### Calculated electron affinity, mean nearest-neighbour distance and minimum direct gap of films that contain indium

The table below summarises the electron affinity, mean nearest-neighbour distance and minimum direct gap of 11 films that contain indium. All values were obtained from LDA calculations performed in VASP 6.6.1.

```
crystal            crystal structure                     film  electron affinity (eV)  mean nearest-neighbour distance (Å)  minimum direct gap (eV)
AlInS3(10-10)               P6_3/mmc                    6.8 Å                    5.10                                2.361                      1.0
GaInTe2(11-20)                  R-3m                    4.2 Å                    4.98                                2.764                      0.4
AgInTe2(110)                   I-42d                    6.7 Å                    4.71                                2.704                      0.9
InAlSb2(11-20)                   R3m                   11.1 Å                    4.39                                2.681                      0.7
In5Sb3As2(110)                     –  11 Å, As at the surface                    4.39                                2.705                      0.4
InBAs2(11-20)                    R3m                    3.8 Å                    4.38                                2.132                      1.1
Al2In3AsP4(11-20)                R3m                    8.1 Å                    4.30                                2.412                      1.5
GaInSb2(11-20)                   R3m                    8.9 Å                    4.17                                2.664                      0.9
In2SbP(11-20)                   P3m1                    8.7 Å                    4.07                                2.572                      1.1
GaInSbAs(11-20)                  R3m                    4.3 Å                    3.93                                2.500                      1.4
Al3InO6(0001)                      –   9 Å, In at the surface                    2.77                                1.824                      1.9
```

A larger mean nearest-neighbour distance is, for the most part, accompanied by a smaller minimum direct gap. Comparing Al2In3AsP4(11-20) with InBAs2(11-20) illustrates a departure from the trend. With a mean nearest-neighbour distance of 2.412 Å against 2.132 Å, Al2In3AsP4(11-20) might be expected to follow the pattern, yet its minimum direct gap of 1.5 eV is larger than the 1.1 eV found for InBAs2(11-20). Another deviation concerns GaInSbAs(11-20) and AlInS3(10-10). Although the mean nearest-neighbour distance of GaInSbAs(11-20) is larger (2.500 Å versus 2.361 Å), its minimum direct gap is larger (1.4 eV versus 1.0 eV).